**Computed maximum atomic spin moment, change in volume per atom, gap between filled and empty levels and distance to the site's neighbours of point defects in crystals that contain oxygen**

The table below lists the maximum atomic spin moment, change in volume per atom, gap between filled and empty levels and distance to the site's neighbours of 6 point defects in crystals that contain oxygen. All values were calculated with PBEsol in Quantum ESPRESSO 7.5.

```
crystal    crystal structure                      defect  max. spin moment of an atom (μB)  change in volume (%)  gap between filled and empty levels (eV)  mean distance to neighbours (Å)
SiGeO4                Pmn2_1                     6.25% N                               0.6                 0.787                                     0.483                             1.86
YAlO3                    R32                     16.7% N                               0.5                 2.063                                     0.280                             2.10
HfSi3O8                   C2   N-doped, cell of 24 atoms                               0.5                 1.272                                     0.628                             1.71
RhBO3                   R-3c  Pt-doped, cell of 40 atoms                               0.3                 1.264                                     0.000                             2.06
AlRhO3              P6_3/mmc                     5.56% N                               0.2                 0.319                                     0.040                             2.00
NaAlH2CO5               Imma   P-doped, cell of 40 atoms                               0.2                 3.627                                     0.572                             1.74
```

I found that a larger gap between filled and empty levels usually went together with a smaller distance to the site's neighbours. YAlO3 with 16.7% N and Pt-doped RhBO3 went against this. With 0.280 eV, YAlO3 with 16.7% N had a larger gap between filled and empty levels than Pt-doped RhBO3, which had 0.000 eV. Even so, the distance to the site's neighbours of YAlO3 with 16.7% N, 2.10 Å, was larger than that of Pt-doped RhBO3, 2.06 Å. N-doped HfSi3O8 had the largest gap between filled and empty levels of all the crystals, 0.628 eV, whereas the gap between filled and empty levels of Pt-doped RhBO3 was the smallest, 0.000 eV.